We calculated the density of states near the Fermi level, substitution energy and distance to the site's neighbours of 7 point defects in crystals that contain hafnium with r2SCAN, using the unnamed plane-wave code. The results are collected in the table.

```
crystal     crystal structure                             defect  DOS within 0.4 eV of the Fermi level (states/eV per atom)  substitution energy (eV)  mean distance to neighbours (Å)
Hf8C5                    R-3m          N-doped, cell of 26 atoms                                                      0.348                    -1.912                             2.30
HfTaNb2S8                   –  Te-doped, sheet, cell of 36 atoms                                                      0.365                     1.085                             2.80
HfW2              cubic Laves         Na-doped, cell of 24 atoms                                                      0.586                     4.856                             3.19
HfSi2                    Cmcm         Sn-doped, cell of 30 atoms                                                      0.247                     0.899                             2.79
Hf5Te4                   I4/m         Cl-doped, cell of 27 atoms                                                      0.516                     0.552                             2.81
HfTi2VO8                 Cmm2         Cr-doped, cell of 24 atoms                                                      0.046                     2.902                             1.98
Hf2Ti2NbN5                R3m         Ta-doped, cell of 40 atoms                                                      0.369                     0.066                             2.20
```

The highest density of states near the Fermi level in the table belongs to Na-doped HfW2, at 0.586 states/eV per atom. The lowest belongs to Cr-doped HfTi2VO8, at 0.046 states/eV per atom. There is a tendency for the density of states near the Fermi level to be higher when the distance to the site's neighbours is larger. Compare Sn-doped HfSi2 with Ta-doped Hf2Ti2NbN5. The distance to the site's neighbours of Sn-doped HfSi2 is larger (2.79 Å against 2.20 Å), while its density of states near the Fermi level is lower (0.247 states/eV per atom against 0.369 states/eV per atom), contrary to the tendency. With a distance to the site's neighbours of 2.79 Å for Sn-doped HfSi2 and 2.81 Å for Cl-doped Hf5Te4, the two are almost equal in distance to the site's neighbours. Their density of states near the Fermi level, however, differs clearly: 0.247 states/eV per atom against 0.516 states/eV per atom. The defect energies refer to neutral defects, with atoms exchanged with the pure elements.